## Computed distance to the site's neighbours, substitution energy and maximum atomic spin moment of selected point defects in crystals that contain zinc

Below are the distance to the site's neighbours, substitution energy and maximum atomic spin moment of 9 point defects in crystals that contain zinc, each obtained from an r2SCAN+rVV10 calculation in the unnamed code.

```
crystal	crystal structure	defect	mean distance to neighbours (Å)	substitution energy (eV)	max. spin moment of an atom (μB)
ZnTe	zinc blende	Mn-doped, cell of 32 atoms	2.699	0.01	4.5
Cu2ZnSnS4	I-4	Ta-doped, cell of 32 atoms	2.345	-0.46	0.5
ZnSnP2	I-42d	Cr-doped, cell of 32 atoms	2.315	0.81	2.3
ZnAlNO	Pmc2_1	As-doped, cell of 32 atoms	2.311	7.57	0.3
ZnS	R3m	Co-doped, cell of 30 atoms	2.292	1.10	2.4
ZnAl2O4	spinel	Se-doped, cell of 56 atoms	2.162	10.83	0.4
ZnO	wurtzite	Pd-doped, cell of 36 atoms	2.149	4.55	1.1
ZnSiN2	Pna2_1	Sb-doped, cell of 32 atoms	2.051	6.56	0.2
ZnCN2	I-42d	Ge-doped, cell of 32 atoms	1.854	4.12	0.1
```

Where the maximum atomic spin moment is larger, the distance to the site's neighbours is usually larger too. Co-doped ZnS has a larger maximum atomic spin moment than Ta-doped Cu2ZnSnS4 (2.4 μB against 0.5 μB). Its distance to the site's neighbours is nevertheless smaller: 2.292 Å against 2.345 Å. Mn-doped ZnTe has the largest distance to the site's neighbours in the table (2.699 Å), and Ge-doped ZnCN2 has the smallest distance to the site's neighbours (1.854 Å). The defects considered are neutral, and atoms are exchanged with the pure elements.